Calculations with PET-OMat-S, run in UPET, provide the lattice parameter a and shear modulus of the 9 crystals of space group Immm that contain palladium below.

```
crystal        a (Å)  shear modulus (GPa)
Ni3Pd2        2.6662                61.42
Ni4PdSi10     3.8725                32.51
Ni6Pd         2.5609                81.80
Pd3Ir2        2.7639                87.84
Ni2Pd         2.6466                67.43
Co2NiPd2Si10  3.8479                32.50
Pd2Pt4Si2Ge   3.9564                50.09
CoPd2Si6      3.8606                18.33
Ni4Pd         2.5883                77.12
```

The shear modulus ranges from 18.33 GPa for CoPd2Si6 to 87.84 GPa for Pd3Ir2. The shear modulus and the lattice parameter a mostly run in opposite directions: a higher shear modulus usually comes with a smaller lattice parameter a. One exception involves Pd3Ir2 and Ni2Pd. The shear modulus of Pd3Ir2 (87.84 GPa) exceeds that of Ni2Pd (67.43 GPa), while its lattice parameter a (2.7639 Å) is larger than that of Ni2Pd (2.6466 Å). The 4 crystals that contain silicon have a mean shear modulus of 33.36 GPa, the others a mean of 75.12 GPa.